## Computed density of states near the Fermi level, surface energy and work function, films that contain germanium

The data set covers 8 films that contain germanium. Their density of states near the Fermi level, surface energy and work function are computed values, from PBE calculations run in SIESTA 5.4.2.

```
crystal,crystal structure,film,DOS within 0.2 eV of the Fermi level (states/eV per atom),surface energy (J/m²),work function (eV)
NiPdSiGe(010),Pmn2_1,11.5 Å,0.54,1.359,4.566
PtIrGe2(010),Pmc2_1,12.6 Å,0.23,1.754,4.556
Pt2SiGe(010),Pmc2_1,12.1 Å,0.44,1.683,4.524
WMoSi2Ge2(100),Cmmm,9.3 Å,0.54,1.911,4.200
ZrPtGe2(010),Pmn2_1,12.5 Å,0.49,1.149,3.545
LaCo2SiGe(100),I4mm,6.0 Å,0.81,1.707,3.523
SrHfRu2Ge2(100),Pmn2_1,8.8 Å,0.62,1.210,2.859
BaScSiGe(010),Amm2,8.5 Å,0.92,1.065,2.573
```

On the whole, density of states near the Fermi level and work function move in opposite directions: where the density of states near the Fermi level is higher, the work function tends to be smaller. The trend does not hold for NiPdSiGe(010) and Pt2SiGe(010). Although NiPdSiGe(010) has the higher density of states near the Fermi level of the two (0.54 states/eV per atom versus 0.44 states/eV per atom), its work function of 4.566 eV is larger than that of Pt2SiGe(010) (4.524 eV). Taking only the 3 crystals that contain platinum, the mean density of states near the Fermi level comes to 0.39 states/eV per atom. The other crystals give a mean of 0.69 states/eV per atom. Of the crystals listed, PtIrGe2(010) has the lowest density of states near the Fermi level (0.23 states/eV per atom) and BaScSiGe(010) the highest (0.92 states/eV per atom).